# Films that contain oxygen: band gap and electron affinity

GPAW 26.7.0 calculations with HSE06@PBE give the band gap and electron affinity listed here for 11 films that contain oxygen. Structures had been relaxed with PBEsol before these calculations.

```json
[
  {"crystal": "LaBiSe2O(101)", "crystal structure": "P4/nmm", "film": "7.9 Å", "band gap (eV)": 0.83, "electron affinity (eV)": 4.0},
  {"crystal": "Ta3In3Se4O8(001)", "crystal structure": "–", "film": "8 Å, Se at the surface", "band gap (eV)": 1.17, "electron affinity (eV)": 5.1},
  {"crystal": "AlGaIn2O6(11-20)", "crystal structure": "R-3", "film": "7.9 Å", "band gap (eV)": 2.94, "electron affinity (eV)": 4.8},
  {"crystal": "Mg3ZnO4(010)", "crystal structure": "C2/m", "film": "7.5 Å", "band gap (eV)": 3.04, "electron affinity (eV)": 2.9},
  {"crystal": "AlGaO3(001)", "crystal structure": "C2/m", "film": "11.1 Å", "band gap (eV)": 3.68, "electron affinity (eV)": 4.3},
  {"crystal": "MgO(110)", "crystal structure": "rock salt", "film": "10.4 Å", "band gap (eV)": 3.68, "electron affinity (eV)": 2.3},
  {"crystal": "ZnBeO2(110)", "crystal structure": "I-42d", "film": "7.5 Å", "band gap (eV)": 4.51, "electron affinity (eV)": 3.2},
  {"crystal": "MgSnO3(0001)", "crystal structure": "R-3", "film": "9.4 Å", "band gap (eV)": 4.69, "electron affinity (eV)": 2.7},
  {"crystal": "Y2TeO6(10-11)", "crystal structure": "R-3", "film": "19.5 Å", "band gap (eV)": 4.73, "electron affinity (eV)": 2.6},
  {"crystal": "SrSO3(010)", "crystal structure": "P2_1/m", "film": "10.5 Å", "band gap (eV)": 5.45, "electron affinity (eV)": 1.4},
  {"crystal": "Al2Si2O7(001)", "crystal structure": "C2/c", "film": "8.8 Å", "band gap (eV)": 6.58, "electron affinity (eV)": 1.7}
]
```

The band gap and the electron affinity tend to move in opposite directions: a larger band gap mostly comes with a smaller electron affinity. The trend fails for AlGaIn2O6(11-20) against LaBiSe2O(101). Band gap: 2.94 eV and 0.83 eV. Electron affinity: 4.8 eV and 4.0 eV. So AlGaIn2O6(11-20) has the larger band gap, yet its electron affinity is larger. A further exception: MgSnO3(0001) has a larger band gap than MgO(110), 4.69 eV against 3.68 eV, but its electron affinity is larger, 2.7 eV against 2.3 eV. The largest electron affinity belongs to Ta3In3Se4O8(001) (5.1 eV), the smallest to SrSO3(010) (1.4 eV).